We start with 17 films that contain sulfur. Their mean nearest-neighbour distance and surface energy were calculated with PET-OMAD-S in UPET, and the table shows the results.

```
crystal            crystal structure    film  mean nearest-neighbour distance (Å)  surface energy (J/m²)
MgZn3SeS3(11-20)                 R3m   3.9 Å                                2.274                   0.39
NaAg2SbS4(100)                 I-42m   9.1 Å                                2.420                   0.31
CdHgTeS(11-20)                  P3m1   6.5 Å                                2.561                   0.19
Be3HgSe2S2(11-20)                R3m   9.1 Å                                2.168                   0.22
LiAlS2(11-20)                    R3m   9.5 Å                                2.222                   0.39
CuS(001)                        Cmcm  21.9 Å                                2.180                   0.67
TaAgS3(110)                     Cmcm   6.5 Å                                2.411                   0.88
RbKS3(100)                    Cmc2_1  14.7 Å                                2.519                   0.25
Li2S(110)               antifluorite   4.0 Å                                2.362                   0.54
KCu3S2(100)                     C2/m  13.2 Å                                2.332                   0.43
TaPbS2(11-20)               P6_3/mmc   8.4 Å                                2.511                   1.10
La2SO6(001)                     C2/c  16.1 Å                                1.857                   0.49
IrSbS(100)                    Pmn2_1   9.6 Å                                2.372                   1.45
ScAgS2(11-20)                    R3m   5.5 Å                                2.422                   0.65
MgS(110)                   rock salt   5.5 Å                                2.535                   1.10
CdPbSeS(11-20)                   R3m   8.1 Å                                2.599                   0.36
ZnHgSeS(11-20)                   R3m   8.1 Å                                2.382                   0.19
```

The surface energy and the mean nearest-neighbour distance seem to vary independently in this set of crystals, with no clear pattern linking them.